### Maximum shift of a host atom and density of states near the Fermi level across carbon interstitials

The table lists maximum shift of a host atom and density of states near the Fermi level for 8 carbon interstitials, calculated at the r2SCAN level with the unnamed code.

| crystal | crystal structure | defect | max. shift of a host atom (Å) | DOS within 0.4 eV of the Fermi level (states/eV per atom) |
|---|---|---|---|---|
| TiPdGe | P-62m | C interstitial, cell of 28 atoms | 0.195 | 0.5 |
| Mg2BiO4 | spinel | C interstitial, cell of 29 atoms | 1.726 | 0.0 |
| Al6CoNi3Ru2 | Cmmm | C interstitial, cell of 37 atoms | 0.332 | 0.4 |
| AlNi | R-3m | C interstitial, cell of 33 atoms | 0.105 | 0.4 |
| LaY | R3m | C interstitial, cell of 25 atoms | 0.136 | 1.4 |
| ZrN | rock salt | C interstitial, cell of 55 atoms | 1.428 | 0.3 |
| Hf5TaCN5 | P3m1 | C interstitial, cell of 37 atoms | 0.709 | 0.2 |
| Ge3C | P2/m | C interstitial, cell of 33 atoms | 1.617 | 0.2 |

Among these crystals, the C interstitial in Mg2BiO4 shows the largest maximum shift of a host atom and the C interstitial in AlNi the smallest, with 1.726 Å and 0.105 Å. A larger maximum shift of a host atom tends to go with a lower density of states near the Fermi level. Compared with the C interstitial in AlNi, the C interstitial in TiPdGe has a larger maximum shift of a host atom, 0.195 Å against 0.105 Å, but a higher density of states near the Fermi level, 0.5 states/eV per atom against 0.4 states/eV per atom.